These are my HSE06@PBE results from GPAW for 10 films with (100) faces, listing the ionisation energy, band gap and electron affinity of each. The structures were relaxed beforehand with r2SCAN, not with the method used for these values.

```
crystal	crystal structure	film	ionisation energy (eV)	band gap (eV)	electron affinity (eV)
GaAlAs2(100)	Pmn2_1	12.2 Å	5.5	1.622	3.89
AlIn2As3(100)	I-4m2	8.4 Å	5.3	1.653	3.69
ZrO2(100)	P4_2/nmc	3.6 Å	7.3	5.413	1.89
MgTaNbO6(100)	P-42_1m	4.7 Å	9.2	5.054	4.13
AlInAsP(100)	Pmn2_1	8.2 Å	5.8	2.059	3.73
CsBaI3(100)	Pnma	9.1 Å	6.6	4.622	2.01
Cs2S3(100)	Cmc2_1	11.4 Å	4.8	2.501	2.30
Cd3SeS2(100)	Imm2	6.3 Å	6.4	2.519	3.89
Cd2SeS(100)	Pmn2_1	6.4 Å	6.4	2.426	3.94
GaInAg2Se4(100)	I-4	6.0 Å	6.2	1.541	4.64
```

Crystals with a larger band gap mostly have a higher ionisation energy as well, though not in every case. I'd point to Cs2S3(100) and GaInAg2Se4(100) as one exception. The band gap is 2.501 eV for Cs2S3(100) and 1.541 eV for GaInAg2Se4(100), while the ionisation energy is 4.8 eV for Cs2S3(100) and 6.2 eV for GaInAg2Se4(100), so the ionisation energy of Cs2S3(100) is lower despite its larger band gap. The ionisation energy ranges from 4.8 eV for Cs2S3(100) up to 9.2 eV for MgTaNbO6(100).